## Crystals of three elements: band gaps

The table below lists the band gaps of 18 crystals of three elements, calculated with HSE06 in the unnamed plane-wave code. The structures used here had been relaxed beforehand with LDA. The mean atomic mass needed no calculation beyond the formula.

```json
[
  {"crystal": "CdPt2Se3 (P-3m1)", "mean atomic mass (u)": 123.2, "band gap (eV)": 0.0},
  {"crystal": "GaCuO2 (P3m1)", "mean atomic mass (u)": 41.3, "band gap (eV)": 0.0},
  {"crystal": "Al2SbP3 (P3m1)", "mean atomic mass (u)": 44.8, "band gap (eV)": 0.0},
  {"crystal": "EuRu4P12 (Im-3)", "mean atomic mass (u)": 54.6, "band gap (eV)": 0.0},
  {"crystal": "ZrSiC2 (P6_3mc)", "mean atomic mass (u)": 35.8, "band gap (eV)": 1.2},
  {"crystal": "Sc3GaN4 (Cmmm)", "mean atomic mass (u)": 32.6, "band gap (eV)": 1.5},
  {"crystal": "NaGaO2 (P3m1)", "mean atomic mass (u)": 31.2, "band gap (eV)": 1.7},
  {"crystal": "CuRhF8 (Imm2)", "mean atomic mass (u)": 31.8, "band gap (eV)": 1.7},
  {"crystal": "Ga2AsP (P3m1)", "mean atomic mass (u)": 61.3, "band gap (eV)": 2.0},
  {"crystal": "Al2GaP3 (P3m1)", "mean atomic mass (u)": 36.1, "band gap (eV)": 2.2},
  {"crystal": "Y2Pt2O7 (Fd-3m)", "mean atomic mass (u)": 61.8, "band gap (eV)": 3.3},
  {"crystal": "ScTaO4 (Pc)", "mean atomic mass (u)": 48.3, "band gap (eV)": 4.7},
  {"crystal": "LaScO3 (C2/m)", "mean atomic mass (u)": 46.4, "band gap (eV)": 4.8},
  {"crystal": "TaAlO4 (Pc)", "mean atomic mass (u)": 45.3, "band gap (eV)": 4.9},
  {"crystal": "ScInO3 (R-3)", "mean atomic mass (u)": 41.6, "band gap (eV)": 5.1},
  {"crystal": "La3ScO6 (Cm)", "mean atomic mass (u)": 55.8, "band gap (eV)": 5.1},
  {"crystal": "LiNO3 (R-3c)", "mean atomic mass (u)": 13.8, "band gap (eV)": 5.3},
  {"crystal": "MgGeO3 (R-3)", "mean atomic mass (u)": 29.0, "band gap (eV)": 6.2}
]
```

Although their mean atomic masses were close, 44.8 u for Al2SbP3 and 45.3 u for TaAlO4, the band gap differed clearly: 0.0 eV against 4.9 eV. Sorting the crystals by mean atomic mass did not bring the band gap into any clear order. Taking only the 10 crystals that contain oxygen gave a mean band gap of 4.1 eV. The other crystals averaged 1.1 eV.